The table lists work function and maximum atomic spin moment for 13 films that contain ruthenium, calculated with PBEsol in VASP 6.6.1.

| crystal | crystal structure | film | work function (eV) | max. spin moment of an atom (μB) |
|---|---|---|---|---|
| FePt2Ru(110) | – | 8 Å, Ru at the surface | 5.31 | 2.75 |
| Fe2NiRu(110) | P4/mmm | 4.2 Å | 4.85 | 2.62 |
| Fe3Co5Ru2(010) | – | 10 Å, Ru at the surface | 5.15 | 2.57 |
| FeRu2(0001) | – | 13 Å, Fe at the surface | 4.58 | 2.55 |
| FeRu4(10-10) | – | 12 Å, Fe at the surface | 4.87 | 2.50 |
| Fe5Ru2(110) | – | 14 Å, Ru at the surface | 5.32 | 2.33 |
| Co3IrRu(110) | I4mm | 5.5 Å | 5.06 | 1.77 |
| CoRu3(100) | Imm2 | 8.0 Å | 4.58 | 1.62 |
| NiCuRu(010) | Imm2 | 3.6 Å | 5.09 | 0.69 |
| CoRuSiGe(100) | – | 14 Å, Ge at the surface | 4.41 | 0.61 |
| Al6Ni5Cu4Ru5(110) | – | 10 Å, Cu at the surface | 4.96 | 0.16 |
| CoCuRu(001) | – | 11 Å, Ru at the surface | 5.34 | 0.11 |
| Al6CoNiRu4(010) | Cmmm | 12.4 Å | 4.87 | 0.00 |

Here the maximum atomic spin moment says little about the work function. Of all crystals here, FePt2Ru(110) has the largest maximum atomic spin moment and Al6CoNiRu4(010) the smallest.